The band gaps given below for 9 crystals of space group F-43m come from calculations with LDA in CP2K 2026.2. The crystal structures had been relaxed beforehand with r2SCAN. The column of mean atomic masses is derived from the formulas, not from the calculations.

```
crystal    mean atomic mass (u)  band gap (eV)
Ga8Sb7P                   90.07           0.00
Ga8SbP7                   56.02           0.64
MgZnGa4O8                 35.47           2.75
NaYCo4O8                  33.97           0.76
MgZnAl4O8                 23.26           4.45
MgSc4ZnO8                 28.39           3.40
GeSn5N8                   55.59           0.48
MgZnIn4O8                 48.35           1.44
LaMgNi4                   66.33           0.00
```

Each step down the group decreases the band gap, as the series MgZnAl4O8 4.45 eV, MgZnGa4O8 2.75 eV, MgZnIn4O8 1.44 eV shows. As a rule, though not in every case, the crystals with a higher mean atomic mass are those with a smaller band gap.

Ga8SbP7 and GeSn5N8 go against this tendency: with a mean atomic mass of 56.02 u, Ga8SbP7 exceeds GeSn5N8 (55.59 u) in this respect, yet its band gap, 0.64 eV, is larger than that of GeSn5N8, 0.48 eV. Taken as a group, the 4 crystals that contain zinc average 3.01 eV in band gap, against 0.38 eV for all other entries.